**A table of elastic constant C13 and elastic constant C12 for crystals of two elements**

Here we look at 9 crystals of two elements. For each one, the table gives the elastic constant C13 and elastic constant C12, calculated with PBEsol using GPAW.

| crystal | C13 (GPa) | C12 (GPa) |
|---|---|---|
| NbMo2 (P-3m1) | 191.5 | 170.6 |
| Ta2Mo (P-3m1) | 189.2 | 192.6 |
| HfO2 (rutile) | 157.7 | 201.9 |
| Al3Ag (P4/mmm) | 55.1 | 57.9 |
| HgS (wurtzite) | 43.9 | 52.8 |
| ZnSe (P6_3mc) | 39.1 | 50.8 |
| Ge3Pb (P-4m2) | 38.1 | 28.2 |
| SiSn (P6_3mc) | 28.5 | 39.4 |
| TaTe4 (P4/mcc) | 12.3 | 31.5 |

Among these crystals, the elastic constant C12 is highest for HfO2, where it reaches 201.9 GPa. It is lowest for Ge3Pb, at 28.2 GPa. The elastic constant C13 and the elastic constant C12 tend to go together here. In most cases, a crystal whose elastic constant C13 is higher also has an elastic constant C12 that is higher, although there can be exceptions. NbMo2 does not follow this pattern. Its elastic constant C13 of 191.5 GPa is higher than the 157.7 GPa of HfO2, yet its elastic constant C12, 170.6 GPa, is lower than that of HfO2 (201.9 GPa).